This section reports density of states near the Fermi level, distance to the site's neighbours and change in volume per atom of 12 point defects in crystals that contain molybdenum, computed with PBEsol in the unnamed code.

```
crystal    crystal structure                                                               defect  DOS within 0.4 eV of the Fermi level (states/eV per atom)  mean distance to neighbours (Å)  change in volume (%)
MoB4                    Immm                                           Zn-doped, cell of 25 atoms                                                       0.15                            2.099                   3.7
CoMo3B3                 Cmcm                                           Pd-doped, cell of 42 atoms                                                       0.45                            2.144                   1.3
TiCoMo                  Ima2                                           Zn-doped, cell of 24 atoms                                                       1.07                            2.546                   1.2
Ir3Mo               P6_3/mmc                                                               25% Nb                                                       0.56                            2.736                   0.7
MoAs                P6_3/mmc                                            W-doped, cell of 32 atoms                                                       0.47                            2.544                   0.1
TiNb2Mo3              P4/mmm                                           Ta-doped, cell of 24 atoms                                                       1.01                            2.756                   0.0
NbW2Mo2C5               P3m1                                           Ti-doped, cell of 40 atoms                                                       0.38                            2.209                   0.0
ZrMoN2                 P-6m2                                                                25% W                                                       0.41                            2.100                   0.0
AlMoB                   Cmcm                                                              5.56% W                                                       0.22                            2.343                   0.0
WMo3C4                  Imm2                                           Ti-doped, cell of 32 atoms                                                       0.28                            2.204                   0.0
TiMoN                   Imma                                            O-doped, cell of 30 atoms                                                       0.56                            2.127                  -0.5
Ti3MoSi4                Pmmm  Fe-doped, −1.5% biaxial strain in the (010) plane, cell of 32 atoms                                                       0.65                            2.668                  -1.5
```

The density of states near the Fermi level and the distance to the site's neighbours broadly rise together: a higher density of states near the Fermi level usually comes with a larger distance to the site's neighbours. A counterexample is O-doped TiMoN against AlMoB with 5.56% W: its density of states near the Fermi level is higher (0.56 states/eV per atom against 0.22 states/eV per atom), but its distance to the site's neighbours of 2.127 Å is smaller than the 2.343 Å of AlMoB with 5.56% W.